# Calculated change in volume per atom, maximum atomic spin moment and distance to the site's neighbours for point defects in crystals that contain iron

Below are 9 point defects in crystals that contain iron. For each, the table gives change in volume per atom, maximum atomic spin moment and distance to the site's neighbours, calculated with r2SCAN in VASP.

| crystal | crystal structure | defect | change in volume (%) | max. spin moment of an atom (μB) | mean distance to neighbours (Å) |
|---|---|---|---|---|---|
| Fe3O4 | Fd-3m | Cu-doped, cell of 28 atoms | 0.7 | 3.92 | 1.97 |
| GaFe3 | Fm-3m | 12.5% Sn | 1.6 | 2.69 | 2.60 |
| Fe | bcc | 3.12% Pd | 1.1 | 2.81 | 2.54 |
| Sr2FeClO3 | P4/nmm | 16.7% N | -0.2 | 3.98 | 1.74 |
| HfFe2 | cubic Laves | 25% Ta | -1.7 | 2.37 | 2.91 |
| AlFeBi2O6 | R3 | Pb-doped, cell of 40 atoms | -0.6 | 4.09 | 2.56 |
| FeW3 | Fm-3m | Cu-doped, cell of 32 atoms | -1.2 | 2.46 | 2.66 |
| FeCo2Si | Heusler | Rh-doped, cell of 32 atoms | 1.5 | 3.12 | 2.49 |
| FeF3 | R-3c | Cl-doped, cell of 32 atoms | 4.3 | 4.33 | 2.28 |

As a rule, a larger maximum atomic spin moment goes with a smaller distance to the site's neighbours. Some crystals may not follow it. Not every crystal fits. Pb-doped AlFeBi2O6 has a larger maximum atomic spin moment than Cu-doped Fe3O4 (4.09 μB against 3.92 μB), but a larger distance to the site's neighbours (2.56 Å against 1.97 Å).

Another case goes against the trend. Compare Cl-doped FeF3 with Sr2FeClO3 with 16.7% N. For maximum atomic spin moment, Cl-doped FeF3 leads with 4.33 μB, while Sr2FeClO3 with 16.7% N has 3.98 μB. For distance to the site's neighbours, the order does not follow: Cl-doped FeF3 has 2.28 Å, Sr2FeClO3 with 16.7% N has 1.74 Å, so the value for Cl-doped FeF3 is larger. A mean distance to the site's neighbours of 2.09 Å holds for the 3 crystals that contain oxygen. The remaining crystals average 2.58 Å.